Here we report the density of states near the Fermi level and work function for 15 films that contain niobium, all calculated with PW91 using SIESTA 5.4.2. We take the crystal structures from relaxations carried out with PBEsol.

```
crystal         crystal structure                     film  DOS within 0.2 eV of the Fermi level (states/eV per atom)  work function (eV)
Ta2NbN3(010)                 Imm2                   13.5 Å                                                       0.37               4.298
NbIrSi(100)                  Pnma                   12.8 Å                                                       0.44               4.601
NbN(11-20)                WC type                    8.8 Å                                                       0.54               3.683
ZrHfNbN3(110)                I4mm                    8.9 Å                                                       0.35               2.329
Nb3Te4(0001)               P6_3/m                    9.0 Å                                                       0.95               4.258
NbWMoSi6(100)                Fmm2                    9.1 Å                                                       0.56               3.980
TaNb2Ru9(0001)              P-3m1                   20.0 Å                                                       1.08               4.423
TaNbC2(110)                     –  11 Å, Nb at the surface                                                       0.34               3.455
TaNb2(001)                      –  10 Å, Ta at the surface                                                       0.88               3.248
NbMoN2(11-20)               P-6m2                    7.3 Å                                                       0.41               3.817
TaNbN(11-20)                 P3m1                    4.6 Å                                                       0.75               3.063
Ta2NbC3(100)                 C2/m                   13.3 Å                                                       0.25               3.403
Nb2Ag(001)                      –  10 Å, Ag at the surface                                                       1.05               4.149
Nb2AsP(100)                  Imm2                    8.4 Å                                                       0.70               4.373
TiNb2(001)                      –  10 Å, Ti at the surface                                                       1.27               2.730
```

At 1.27 states/eV per atom, the density of states near the Fermi level of TiNb2(001) is the highest in the table. Ta2NbC3(100) sits at the other end with 0.25 states/eV per atom. The density of states near the Fermi level and the work function show no clear relation in this table.